### Change in volume per atom and substitution energy of point defects in crystals that contain gallium: calculated values

The table below lists the change in volume per atom and substitution energy of 10 point defects in crystals that contain gallium, as they were calculated with PBE in GPAW.

```
crystal     crystal structure                      defect  change in volume (%)  substitution energy (eV)
GaSb              zinc blende  As-doped, cell of 32 atoms                  −1.3                      −0.2
Nb3Ga                   Pm-3n   W-doped, cell of 32 atoms                  −0.4                       0.4
Al3Ga2                   C2/m  In-doped, cell of 30 atoms                   1.7                       0.4
GaInCu2S4                 I-4  Mn-doped, cell of 32 atoms                   1.5                       0.6
GaIn3As4                  R3m  Pb-doped, cell of 32 atoms                   2.5                       1.0
GaCuSe2                 I-42d  Sn-doped, cell of 32 atoms                   2.2                       1.2
GaInCu2Se4                I-4  Si-doped, cell of 32 atoms                   0.2                       1.7
GaP               zinc blende  Si-doped, cell of 32 atoms                   0.5                       1.8
GaAs              zinc blende  Fe-doped, cell of 32 atoms                  −0.6                       1.8
Al3Ga                    C2/m   B-doped, cell of 36 atoms                  −0.5                       1.9
```

Between the change in volume per atom and the substitution energy, no clear relation could be made out for these crystals. The change in volume per atom ranged from −1.3 % for As-doped GaSb to 2.5 % for Pb-doped GaIn3As4. Only neutral defects were considered, with energies defined for exchange of atoms with the pure elements.